Crystals of the Cu3Au type: density and lattice parameter a

The table lists density and lattice parameter a for 10 crystals of the Cu3Au type, calculated with PBEsol+D4 in GPAW. Mean atomic mass comes from the formula, not from the calculations.

\begin{tabular}{lrrr}
\hline
crystal & mean atomic mass (u) & density (g/cm³) & a (Å) \\
\hline
ScGa3 & 63.5 & 6.6 & 4.0075 \\
AlCo3 & 50.9 & 7.8 & 3.5127 \\
Ni3Si & 51.0 & 8.2 & 3.4575 \\
Fe3Ge & 60.0 & 8.7 & 3.5796 \\
InAg3 & 109.6 & 10.6 & 4.1013 \\
Ni3Pt & 92.8 & 13.3 & 3.5947 \\
PtMo3 & 120.7 & 13.5 & 3.9053 \\
Co3W & 90.2 & 13.5 & 3.5363 \\
Au3Pd & 174.3 & 17.8 & 4.0231 \\
MnPt3 & 160.0 & 18.6 & 3.8543 \\
\hline
\end{tabular}

A larger lattice parameter a tends to go with a higher mean atomic mass in this set. ScGa3 and Ni3Pt go against this: ScGa3 has the larger lattice parameter a (4.0075 Å against 3.5947 Å), yet its mean atomic mass is lower, 63.5 u against 92.8 u.

Another case is InAg3 against MnPt3. The lattice parameter a is 4.1013 Å for InAg3 and 3.8543 Å for MnPt3, so InAg3 has the larger lattice parameter a. Its mean atomic mass, however, is lower, at 109.6 u compared with 160.0 u for MnPt3. The lattice parameter a is largest for InAg3 at 4.1013 Å and smallest for Ni3Si at 3.4575 Å.